This report covers 8 crystals with the rock-salt structure. Their elastic constant C11 and lattice parameter a were obtained from MACE-MPA-0 calculations carried out in MACE 0.3.16 and are given in the following table. Unlike the other columns, the mean atomic mass was not calculated but derived from the formula.

```
crystal  C11 (GPa)   a (Å)  mean atomic mass (u)
TiGe        305.04  5.1394                  60.2
ZnS         131.45  5.0925                  48.7
NbP         374.00  4.9535                  61.9
InSb        104.06  6.1156                 118.3
YBi         120.94  6.3495                 148.9
LaP         149.84  6.0574                  84.9
GaAs        156.13  5.3326                  72.3
RbH          33.25  5.9910                  43.2
```

On the whole, lattice parameter a and elastic constant C11 move in opposite directions across the table, although individual crystals depart from this. The comparison of YBi with RbH runs against this tendency. Although the lattice parameter a of YBi is larger, at 6.3495 Å compared with 5.9910 Å, its elastic constant C11 of 120.94 GPa is higher than the 33.25 GPa of RbH. The elastic constant C11 ranges from 33.25 GPa for RbH to 374.00 GPa for NbP. For TiGe and ZnS, the lattice parameters a agree closely, at 5.1394 Å and 5.0925 Å, whereas the elastic constants C11, 305.04 GPa and 131.45 GPa, are clearly distinct.